Results for sheets that contain indium: interlayer binding energy, mean nearest-neighbour distance and layer spacing

Listed below are 9 sheets that contain indium together with their interlayer binding energy, mean nearest-neighbour distance and layer spacing. These quantities were computed with PBE+D3(BJ), and the calculations were run in Quantum ESPRESSO.

```
crystal                          form  binding energy of the two layers (J/m²)  mean nearest-neighbour distance (Å)  layer spacing (Å)
InPN2           turned 180°, N over N                                    0.391                                1.810              7.122
GaInO2   turned 180°, O over a hollow                                    0.317                                2.038              6.832
InTe          turned 180°, Te over In                                    0.300                                2.824              8.798
GaInSe2       turned 180°, Se over Ga                                    0.298                                2.574              8.201
In2SeS      parallel, S over a hollow                                    0.296                                2.596              8.200
InSe          turned 180°, Se over In                                    0.293                                2.659              8.396
GaInS2            parallel, S over In                                    0.291                                2.446              7.896
GaInSeS           parallel, Se over S                                    0.196                                2.513              8.720
InS             turned 180°, S over S                                    0.180                                2.532              8.806
```

The table shows a tendency for the mean nearest-neighbour distance to increase along with the layer spacing, such that crystals with a larger layer spacing mostly have a larger mean nearest-neighbour distance. A counterexample is provided by GaInSeS and In2SeS. With a layer spacing of 8.720 Å, GaInSeS exceeds the 8.200 Å of In2SeS in this respect, yet its mean nearest-neighbour distance is smaller: 2.513 Å, as opposed to 2.596 Å for In2SeS. Among the crystals in the table, InTe has the largest mean nearest-neighbour distance, at 2.824 Å, and InPN2 has the smallest mean nearest-neighbour distance, at 1.810 Å.